This exercise uses calculated data for 8 crystals of space group P4/mmm. The table gives minimum direct gaps, obtained with PBEsol in SIESTA 5.4.2. The mean atomic masses require no calculation. They are taken from the formulas.

```json
[
  {"crystal": "LiMg14BiO16", "minimum direct gap (eV)": 2.43, "mean atomic mass (u)": 25.38},
  {"crystal": "CaZrAl2O6", "minimum direct gap (eV)": 2.40, "mean atomic mass (u)": 28.13},
  {"crystal": "Ca2NbAlO6", "minimum direct gap (eV)": 1.68, "mean atomic mass (u)": 29.60},
  {"crystal": "Na2TaNbO6", "minimum direct gap (eV)": 1.89, "mean atomic mass (u)": 41.58},
  {"crystal": "BaSc2HfO6", "minimum direct gap (eV)": 1.57, "mean atomic mass (u)": 50.17},
  {"crystal": "TaInGe2O6", "minimum direct gap (eV)": 1.59, "mean atomic mass (u)": 53.70},
  {"crystal": "ScAlBi2O6", "minimum direct gap (eV)": 1.01, "mean atomic mass (u)": 58.59},
  {"crystal": "Ti2SiPb3O9", "minimum direct gap (eV)": 1.14, "mean atomic mass (u)": 59.29}
]
```

The minimum direct gap ranges from 1.01 eV for ScAlBi2O6 to 2.43 eV for LiMg14BiO16. So LiMg14BiO16 has the largest value, and ScAlBi2O6 has the smallest. There is a general trend between the minimum direct gap and the mean atomic mass. It is not strict, but a larger minimum direct gap mostly means a lower mean atomic mass. Na2TaNbO6 and Ca2NbAlO6 run against this tendency. Although Na2TaNbO6 has the larger minimum direct gap (1.89 eV, compared with 1.68 eV for Ca2NbAlO6), its mean atomic mass of 41.58 u is higher than the 29.60 u of Ca2NbAlO6.